Calculated density, formation energy and net spin moment per atom of crystals of space group Imm2

The table lists the density, formation energy and net spin moment per atom of 9 crystals of space group Imm2, calculated with PBEsol in VASP. The mean atomic mass requires no calculation beyond the formula and is given for reference.

\begin{tabular}{lrrrr}
\hline
crystal & density (g/cm³) & formation energy (eV/atom) & net moment per atom (μB) & mean atomic mass (u) \\
\hline
CoNiPt & 14.3 & -0.0712 & 0.9 & 104 \\
TaNbFe2O8 & 6.4 & -2.1183 & 0.8 & 43 \\
CoAgIr & 14.2 & 0.3669 & 0.7 & 120 \\
CoCuAg & 9.9 & 0.3568 & 0.5 & 77 \\
Fe3NiB4 & 7.2 & -0.4232 & 0.4 & 34 \\
BaSrRu2O6 & 7.0 & -1.8705 & 0.3 & 52 \\
VMoSn2O8 & 6.2 & -1.9341 & 0.2 & 43 \\
HfTi2VO8 & 5.9 & -3.0450 & 0.1 & 38 \\
CdCu3Sn2O8 & 6.5 & -1.1045 & 0.1 & 48 \\
\hline
\end{tabular}

Formation energy and density broadly go together in this set, with a higher formation energy usually matched by a higher density. CoAgIr and CoNiPt run against this tendency. The formation energy of CoAgIr is higher (0.3669 eV/atom against -0.0712 eV/atom), yet its density is lower (14.2 g/cm³ against 14.3 g/cm³). Among the crystals listed, CoAgIr has the highest formation energy (0.3669 eV/atom) and HfTi2VO8 the lowest (-3.0450 eV/atom).